For 15 crystals of space group P3m1, the density and mean nearest-neighbour distance were calculated with PBE+D3(BJ). The calculations were performed with VASP, and the results are collected in the table. Mean atomic masses were obtained from the chemical formulas rather than from the calculations.

```
crystal       mean atomic mass (u)  density (g/cm³)  mean nearest-neighbour distance (Å)
Mo2Se3S                       76.8            6.685                                2.486
ScB5N6                        15.3            2.410                                1.552
In8Te3Se3S2                  100.1            5.399                                2.701
SnTeS                         92.8            5.899                                2.765
Bi2SbSe3                     129.4            7.585                                2.909
Ge5Se9S                       73.7            5.569                                2.555
HfSnSeS3                      78.7            5.770                                2.580
TaNb3Br4N4                    69.6            6.737                                2.254
Be2BiI                        88.5            5.837                                2.461
Ga3InTeSeS2                   74.3            4.871                                2.509
Al2Ga2Te2SeS                  70.0            4.369                                2.514
Sn2TeSe2S                     92.5            5.942                                2.773
GaInAsP                       72.6            4.976                                2.461
Hf5Se4S6                      93.4            6.865                                2.579
MoTeSe                       100.8            7.662                                2.611
```

The largest mean nearest-neighbour distance in the table is found for Bi2SbSe3, at 2.909 Å, and the smallest for ScB5N6, at 1.552 Å. Where the mean nearest-neighbour distance is larger, the mean atomic mass is mostly higher too. One deviation from the trend is found when Ge5Se9S is compared with Be2BiI: with a larger mean nearest-neighbour distance (2.555 Å against 2.461 Å), Ge5Se9S nevertheless has a mean atomic mass that is lower (73.7 u against 88.5 u).